Point defects in crystals that contain sulfur: maximum gap near the Fermi level and defect formation energy

So what we're looking at is maximum gap near the Fermi level and defect formation energy for 14 point defects in crystals that contain sulfur, all calculated with LDA in VASP 6.6.1.

| crystal | crystal structure | defect | max. gap near the Fermi level (eV) | defect formation energy (eV) |
|---|---|---|---|---|
| Lu2CdS4 | spinel | Lu vacancy, cell of 27 atoms | 1.0 | 9.3 |
| ZrS2 | – | S-on-Zr antisite, sheet, cell of 36 atoms | 1.2 | 8.4 |
| W2MoS6 | – | W-on-S antisite (next to 3 W), sheet, cell of 27 atoms | 0.7 | 7.2 |
| HfSeS | – | Hf vacancy (next to 1 S and 5 Se), sheet, cell of 26 atoms | 1.0 | 6.0 |
| Mg4Se3S | R3m | Se vacancy (site 2 of 3), cell of 31 atoms | 1.4 | 4.0 |
| ZnS | zinc blende | S vacancy, cell of 31 atoms | 2.4 | 3.9 |
| Zn2BeS3 | P3m1 | Be interstitial, cell of 25 atoms | 0.9 | 3.4 |
| ZnGa2Se2S2 | Cmm2 | Se vacancy, cell of 27 atoms | 1.2 | 2.5 |
| Cd3TeS2 | P3m1 | Te vacancy, −3% biaxial strain in the (0001) plane, cell of 23 atoms | 0.5 | 1.2 |
| SbAsTe2S | – | Sb-on-Te antisite (3-fold site), sheet, cell of 35 atoms | 0.8 | 0.6 |
| ScBiTeSeS | – | Se-on-S antisite (next to 2 Bi and 4 Sc), sheet, cell of 20 atoms | 0.5 | 0.4 |
| Cd2SeS | Pmn2_1 | S-on-Se antisite, cell of 32 atoms | 0.7 | -0.3 |
| SnPbSeS | – | S-on-Se antisite, sheet, cell of 36 atoms | 1.1 | -0.3 |
| Mg2Zn3CdS6 | P3m1 | Mg-on-Zn antisite (site 1 of 3), cell of 36 atoms | 1.8 | -1.3 |

Maximum gap near the Fermi level and defect formation energy don't seem to be connected in any clear way for these crystals. The defect formation energy spans from -1.3 eV for the Mg-on-Zn antisite in Mg2Zn3CdS6 up to 9.3 eV for the Lu vacancy in Lu2CdS4. For the defect formation energy, the 3 crystals that contain tellurium give a mean of 0.7 eV, and all the others a mean of 3.9 eV. These are neutral defects. Their energies are given for exchanging atoms with the pure elements.